### Computed formation energy and mean nearest-neighbour distance across crystals of space group R3m

For each of 7 crystals of space group R3m, the formation energy and mean nearest-neighbour distance were calculated with PET-OMat-S, using UPET, and are entered in the table.

```
crystal      formation energy (eV/atom)  mean nearest-neighbour distance (Å)
InBAs2                            0.256                                 2.24
Li2Zn                            −0.076                                 2.79
Al2GaInBAs5                      −0.143                                 2.39
ZnBeTeS                          −0.475                                 2.36
Sc3HfIr8                         −0.730                                 2.76
SrSnS3                           −0.747                                 2.77
Y2ScAlN4                         −1.549                                 2.29
```

The highest formation energy in the table is that of InBAs2 (0.256 eV/atom), the lowest that of Y2ScAlN4 (−1.549 eV/atom). Plotted against the formation energy, the mean nearest-neighbour distance would show no clear pattern for these entries.